Films with (001) faces: ionisation energy and minimum direct gap

Table contents: ionisation energy and minimum direct gap of 16 films with (001) faces, from HSE06@PBE calculations performed with GPAW 26.7.0. Geometries were taken from a preceding PBE relaxation.

| crystal | crystal structure | film | ionisation energy (eV) | minimum direct gap (eV) |
|---|---|---|---|---|
| SnSe2(001) | Fd-3m | 5.5 Å | 6.1 | 1.44 |
| GeSnO4(001) | I4_1/a | 8.2 Å | 9.2 | 2.67 |
| CsGaS2(001) | C2/c | 11.0 Å | 6.0 | 3.68 |
| ZnSnO3(001) | C2/m | 7.7 Å | 9.0 | 3.20 |
| Na3AsS4(001) | P-42_1c | 7.2 Å | 7.0 | 3.33 |
| Y2HfO5(001) | Cmcm | 10.9 Å | 5.6 | 4.69 |
| RbH(001) | rock salt | 15.1 Å | 4.2 | 3.90 |
| MgZnO2(001) | – | 9 Å, Zn at the surface | 5.9 | 4.13 |
| Ga2O3(001) | C2/m | 11.4 Å | 8.2 | 2.63 |
| ZrGeO4(001) | I4_1/a | 5.3 Å | 8.7 | 5.46 |
| TaNO(001) | P2_1/c | 7.7 Å | 7.6 | 3.28 |
| Na2SO4(001) | Fddd | 6.2 Å | 8.4 | 6.36 |
| LiInO2(001) | I4_1/amd | 4.8 Å | 6.5 | 2.49 |
| TeO2(001) | P2_12_12_1 | 13.2 Å | 7.8 | 4.25 |
| SiGe2(001) | Cmcm | 13.1 Å, H-capped | 4.6 | 0.91 |
| SrMoO4(001) | I4_1/a | 6.1 Å | 8.3 | 5.66 |

The ionisation energy of GeSnO4(001), 9.2 eV, is the maximum of the set. The minimum, 4.2 eV, belongs to RbH(001). The data give no consistent trend linking ionisation energy to minimum direct gap. The 11 crystals that contain oxygen have a mean ionisation energy of 7.7 eV, against 5.6 eV for the remainder.